# The longitudinal speed of sound, Young's modulus, transverse speed of sound and maximum atomic spin moment of crystals of two elements from calculation

Table 1 lists the longitudinal speed of sound, Young's modulus, transverse speed of sound and maximum atomic spin moment of 7 crystals of two elements. I calculated all values with PBEsol in VASP.

```
crystal  structure  longitudinal speed of sound (km/s)  Young's modulus (GPa)  transverse speed of sound (km/s)  max. spin moment of an atom (μB)
HfCu     CsCl type                               3.833                  82.51                               1.5                               0.0
TaFe     CsCl type                               4.898                 200.67                               2.3                               1.1
NiPd       WC type                               5.210                 174.99                               2.4                               0.8
Co3Cu       P4/mmm                               5.993                 238.23                               3.1                               1.6
GaFe     CsCl type                               5.995                 237.80                               3.2                               0.7
Ni7Cu        Fm-3m                               6.069                 251.95                               3.2                               0.6
CoH      rock salt                               7.056                 324.70                               3.9                               1.1
```

Of the crystals in the table, CoH has the highest transverse speed of sound, 3.9 km/s, and HfCu has the lowest, 1.5 km/s. The longitudinal speed of sound and the transverse speed of sound broadly go together in this table. A higher longitudinal speed of sound usually comes with a higher transverse speed of sound.